Crystals that contain platinum: volume per atom, elastic constant C11 and density of states near the Fermi level

SIESTA was used to calculate the volume per atom, elastic constant C11 and density of states near the Fermi level of 8 crystals that contain platinum with WC, and the results were entered in the table.

| crystal | structure | volume per atom (Å³) | C11 (GPa) | DOS within 0.2 eV of the Fermi level (states/eV per atom) |
|---|---|---|---|---|
| CuPtSn2 | P-3m1 | 19.57 | 138 | 0.370 |
| PtSn2 | fluorite | 22.91 | 148 | 0.348 |
| Ga2Pt | antifluorite | 17.66 | 139 | 0.401 |
| Cu2Pt | antifluorite | 15.63 | 148 | 0.386 |
| Ti2Pt | antifluorite | 18.51 | 189 | 1.022 |
| InPt3 | Cu3Au type | 16.11 | 284 | 0.756 |
| Pt3Ru | Cu3Au type | 14.68 | 415 | 1.504 |
| Al2Pt | antifluorite | 17.50 | 178 | 0.394 |

- Of the crystals listed, Pt3Ru had the highest elastic constant C11, 415 GPa, and CuPtSn2 had the lowest elastic constant C11, 138 GPa.
- A higher elastic constant C11 mostly went together with a higher density of states near the Fermi level.
- An exception was PtSn2: its elastic constant C11 of 148 GPa was higher than the 139 GPa of Ga2Pt, yet its density of states near the Fermi level, 0.348 states/eV per atom, was lower than that of Ga2Pt, 0.401 states/eV per atom.